# Formation energy and effective electron mass for a set of crystals of four elements

The table below lists the formation energy and effective electron mass of 13 crystals of four elements, calculated with rSCAN in GPAW 26.7.0.

\begin{tabular}{lrrr}
\hline
crystal & structure & formation energy (eV/atom) & electron mass (mₑ) \\
\hline
NaAgIBr & R3m & -1.079 & 0.268 \\
SrTiAl2O6 & R32 & -3.063 & 1.507 \\
Li6AsClO5 & F-43m & -2.007 & 0.556 \\
Ba2MgWO6 & Fm-3m & -2.993 & 1.152 \\
InBSbP & P3m1 & 0.048 & 0.266 \\
Ga4TeSeS2 & Pm & -0.577 & 0.341 \\
Al6SbAs2P3 & P3m1 & -0.599 & 0.371 \\
GaBSbP & P3m1 & -0.092 & 0.360 \\
GaInCu2O4 & P-3m1 & -1.367 & 0.462 \\
SrZrAl2O6 & I-42m & -3.300 & 1.279 \\
AlInCu2O4 & P-3m1 & -1.690 & 0.545 \\
ZrAl2PbO6 & I-42m & -2.807 & 0.971 \\
ScGaCu2O4 & P-3m1 & -2.029 & 0.485 \\
\hline
\end{tabular}

As a rule, the effective electron mass tends to be smaller where the formation energy is higher. Against the tendency, the effective electron mass of GaBSbP is larger than that of NaAgIBr (0.360 mₑ against 0.268 mₑ), even though GaBSbP has the higher formation energy (-0.092 eV/atom against -1.079 eV/atom). If we take only the 8 crystals that contain oxygen, the mean effective electron mass is 0.870 mₑ, compared with 0.321 mₑ for the remaining ones.